A table of computed surface energy and mean nearest-neighbour distance for films that contain tellurium

We calculated the surface energy and mean nearest-neighbour distance of 10 films that contain tellurium with PET-OMAD-S+D3(BJ). The runs were done in UPET. The table below collects the results.

```
crystal             crystal structure    film  surface energy (J/m²)  mean nearest-neighbour distance (Å)
Zn2Cd2TeS3(11-20)                P3m1   6.1 Å                   0.49                                2.370
ZnBeTe2(110)                    I-42d   4.1 Å                   0.60                                2.407
Zn4CdTe2Se3(11-20)                R3m   6.2 Å                   0.54                                2.465
Sc2GeTe2Se2(100)                 Imm2  14.0 Å                   0.58                                2.643
ZnCdHgTe3(100)                   Imm2   9.0 Å                   0.46                                2.671
ZnCd3HgTe5(010)                    Cm   9.1 Å                   0.46                                2.686
CdPbTeSe(11-20)                  P3m1   4.6 Å                   0.35                                2.690
MgCdTe2(110)                    I-42d   4.6 Å                   0.46                                2.725
MgTe(11-20)                  wurtzite   9.2 Å                   0.51                                2.725
BaTe(110)                   rock salt  14.7 Å                   0.72                                3.361
```

Among these crystals, the mean nearest-neighbour distance is largest for BaTe(110) (3.361 Å). It is smallest for Zn2Cd2TeS3(11-20) (2.370 Å). The mean nearest-neighbour distance and the surface energy show no clear relation in this table. With mean nearest-neighbour distances of 2.690 Å and 2.725 Å, CdPbTeSe(11-20) and MgTe(11-20) are almost equal in mean nearest-neighbour distance. Their surface energies, 0.35 J/m² and 0.51 J/m², are well apart.